Using PET-OMAD-S as implemented in UPET, we obtain the bulk modulus and volume per atom of 8 crystals of three elements, shown in the table. The mean atomic mass is fixed by the formula and needs no calculation.

| crystal | structure | bulk modulus (GPa) | mean atomic mass (u) | volume per atom (Å³) |
|---|---|---|---|---|
| AlGa2N3 | P3m1 | 185 | 35 | 11.1 |
| YVAl6 | Cmmm | 94 | 38 | 16.7 |
| PbTiO3 | cubic perovskite | 176 | 61 | 12.0 |
| Al2SbAs | Cm | 57 | 63 | 25.9 |
| ZrTi3Ge2 | I4mm | 121 | 63 | 16.8 |
| LaRu2Si2 | I4/mmm | 127 | 79 | 17.4 |
| YRu2Ge2 | I4/mmm | 136 | 87 | 17.3 |
| ZnCd2Te3 | P3m1 | 43 | 112 | 32.1 |

Crystals with a higher bulk modulus tend to have a smaller volume per atom, although the trend is not strict. The tendency does not hold for LaRu2Si2 and YVAl6. With a bulk modulus of 127 GPa, LaRu2Si2 exceeds YVAl6 (94 GPa) in this respect, but its volume per atom of 17.4 Å³ is larger than that of YVAl6, which is 16.7 Å³.